This entry collects 10 crystals of two elements. For each one I list the formation energy and volume per atom, calculated in UPET at the PET-OMAD-S level.

| crystal | formation energy (eV/atom) | volume per atom (Å³) |
|---|---|---|
| NbP (WC type) | -1.0935 | 15.53 |
| TiC (P6_3/mmc) | -0.5854 | 11.96 |
| Nb2C (Pnma) | -0.5574 | 13.78 |
| LaAl2 (cubic Laves) | -0.4497 | 21.55 |
| NaSb2 (cubic Laves) | -0.1635 | 29.20 |
| Ga3Au (Fm-3m) | -0.0452 | 17.40 |
| Ag3Sn (Cu3Au type) | -0.0338 | 18.17 |
| Ge7Pb3 (R3m) | 0.2147 | 28.07 |
| B4C3 (R-3m) | 0.2359 | 6.26 |
| Si9Pb (C2) | 0.2833 | 16.60 |

In these crystals the volume per atom and the formation energy look unrelated. The formation energy runs from -1.0935 eV/atom for NbP up to 0.2833 eV/atom for Si9Pb.